Films with (11-20) faces, calculated surface energy and mean nearest-neighbour distance

The table lists the surface energy and mean nearest-neighbour distance of 15 films with (11-20) faces, calculated with PET-OMat-S in UPET.

| crystal | crystal structure | film | surface energy (J/m²) | mean nearest-neighbour distance (Å) |
|---|---|---|---|---|
| Li2ICl(11-20) | R-3m | 6.0 Å | 0.193 | 2.5798 |
| MgCdTe2(11-20) | P3m1 | 7.0 Å | 0.236 | 2.7816 |
| InAu2BiSb2(11-20) | R3m | 4.6 Å | 0.248 | 2.7582 |
| In2Bi(11-20) | P6_3/mmc | 5.5 Å | 0.297 | 3.2036 |
| In2SbP(11-20) | P3m1 | 6.6 Å | 0.347 | 2.6364 |
| YbTlSeS(11-20) | R3m | 4.2 Å | 0.372 | 2.7230 |
| CaMg(11-20) | R-3m | 14.8 Å | 0.416 | 3.3710 |
| AuPdSn2(11-20) | P-3m1 | 6.3 Å | 0.647 | 2.7338 |
| AlAg(11-20) | WC type | 5.8 Å | 0.780 | 2.6829 |
| Al2GaCu2(11-20) | P3m1 | 8.2 Å | 0.892 | 2.4898 |
| Co3Ge2(11-20) | P-6m2 | 3.9 Å | 1.268 | 2.4046 |
| YNbBe2Si2(11-20) | P-3m1 | 3.7 Å | 1.878 | 2.3741 |
| FeNi(11-20) | WC type | 4.9 Å | 2.395 | 2.4165 |
| RuMo(11-20) | WC type | 6.9 Å | 2.583 | 2.6094 |
| TiTaC(11-20) | R3m | 6.2 Å | 2.950 | 2.0737 |

The mean nearest-neighbour distance tends to fall as the surface energy rises across the table. Contrary to this tendency, the mean nearest-neighbour distance of CaMg(11-20) (3.3710 Å) is larger than that of Li2ICl(11-20) (2.5798 Å), even though the surface energy of CaMg(11-20) (0.416 J/m²) is higher than that of Li2ICl(11-20) (0.193 J/m²). AuPdSn2(11-20) and In2SbP(11-20) also run counter to the tendency. Although AuPdSn2(11-20) has the higher surface energy, at 0.647 J/m² compared with 0.347 J/m², its mean nearest-neighbour distance of 2.7338 Å is larger than the 2.6364 Å of In2SbP(11-20). TiTaC(11-20) has the highest surface energy in the table, 2.950 J/m². The lowest value, 0.193 J/m², belongs to Li2ICl(11-20). The mean surface energy is 0.297 J/m² for the 3 crystals that contain indium and 1.218 J/m² for the rest.